The table below gives volume per atom, elastic constant C11 and elastic constant C12 for 9 crystals that contain sulfur, all calculated with SevenNet-l3i5 using SevenNet.

| crystal | structure | volume per atom (Å³) | C11 (GPa) | C12 (GPa) |
|---|---|---|---|---|
| Cd6TeS5 | P3m1 | 27.68 | 70 | 42 |
| Mg4TeSeS2 | P3m1 | 26.63 | 72 | 37 |
| SnS2 | Fd-3m | 24.40 | 53 | 28 |
| NaAlS2 | P3m1 | 24.25 | 54 | 30 |
| K2Ge2CS | P3m1 | 21.49 | 83 | 25 |
| ZnPbS2 | R-3m | 21.40 | 65 | 80 |
| Mg2Cu2SeS3 | P3m1 | 21.13 | 83 | 50 |
| Ta3S4 | P6_3/m | 19.22 | 140 | 45 |
| Ni3Se2S | P3m1 | 16.98 | 99 | 86 |

On the whole, elastic constant C11 falls as volume per atom rises in this table, with some exceptions. Cd6TeS5 does not fit the trend. Compared with SnS2, its volume per atom is larger (27.68 Å³ against 24.40 Å³), while its elastic constant C11 is higher (70 GPa against 53 GPa).